## Effective hole mass and minimum direct gap of crystals of four elements: Calculated Values

Calculated with optB88-vdW in CP2K 2026.2, the effective hole mass and minimum direct gap of 11 crystals of four elements are collected in the table below. Before these calculations, all structures had been relaxed with PBE.

| crystal | hole mass (mₑ) | minimum direct gap (eV) |
|---|---|---|
| Al6Sb2As3P (P3m1) | 0.27 | 0.409 |
| Al4In3As2P5 (Cm) | 0.39 | 1.082 |
| LuZnAlC2 (P-4m2) | 0.57 | 1.103 |
| LuAlCdC2 (P-4m2) | 0.64 | 1.259 |
| ScGaBN3 (P3m1) | 0.64 | 2.405 |
| LuAlHgC2 (P-4m2) | 0.65 | 0.889 |
| Al2GaB2N5 (R3m) | 0.66 | 3.496 |
| LuMgAlC2 (P-4m2) | 0.70 | 1.212 |
| KLiTe2H2 (Pm) | 0.79 | 2.194 |
| AlGaB2N4 (P3m1) | 0.81 | 3.709 |
| NaScHf2O6 (I-42m) | 1.28 | 3.161 |

The minimum direct gap ranges from 0.409 eV for Al6Sb2As3P to 3.709 eV for AlGaB2N4. Where the effective hole mass is larger, the minimum direct gap is usually larger too. LuMgAlC2 and ScGaBN3 run against this tendency: LuMgAlC2 has the larger effective hole mass (0.70 mₑ against 0.64 mₑ), yet its minimum direct gap is smaller, 1.212 eV against 2.405 eV. ScGaBN3 and LuAlHgC2 match closely in effective hole mass (0.64 mₑ, 0.65 mₑ) yet not in minimum direct gap (2.405 eV, 0.889 eV). Of the crystals listed, 3 contain gallium. Their mean minimum direct gap is 3.203 eV, while that of the others is 1.414 eV.